The densities of states near the Fermi level of crystals that contain nickel

We calculated the densities of states near the Fermi level for 11 crystals that contain nickel with MS2 in VASP. The results are given in the table. We took the crystal structures as previously relaxed with PBE. The mean atomic mass needed no calculation of the kind described above, since it followed from the formula alone.

| crystal | structure | mean atomic mass (u) | DOS within 0.2 eV of the Fermi level (states/eV per atom) |
|---|---|---|---|
| FeNi | R-3m | 57.3 | 0.9 |
| Nb2Ni3Ag | R-3m | 78.3 | 0.9 |
| AlCo2Ni | P-6m2 | 50.9 | 0.7 |
| LuNi2Si2 | I4/mmm | 69.7 | 0.6 |
| Ni3Cu2AgBi2 | Pmm2 | 103.6 | 0.6 |
| CoNi3Ge4 | R3 | 65.7 | 0.5 |
| CoNi3Sn4 | R3 | 88.7 | 0.5 |
| InNiAu2Sn | P3m1 | 137.2 | 0.4 |
| SrTiNi2Sb2 | R3m | 82.7 | 0.3 |
| SrHfNi2Sb2 | R3m | 104.5 | 0.2 |
| SrZrNi2Sb2 | R3m | 90.0 | 0.2 |

Averaged over the 3 crystals that contain strontium, the density of states near the Fermi level was 0.2 states/eV per atom. The remaining crystals averaged 0.6 states/eV per atom. On the whole, the mean atomic mass was lower where the density of states near the Fermi level was higher. Comparing Ni3Cu2AgBi2 with SrTiNi2Sb2 gave a counterexample. The density of states near the Fermi level of Ni3Cu2AgBi2, 0.6 states/eV per atom, was higher than that of SrTiNi2Sb2, 0.3 states/eV per atom, whereas its mean atomic mass, 103.6 u, was higher than the 82.7 u found for SrTiNi2Sb2.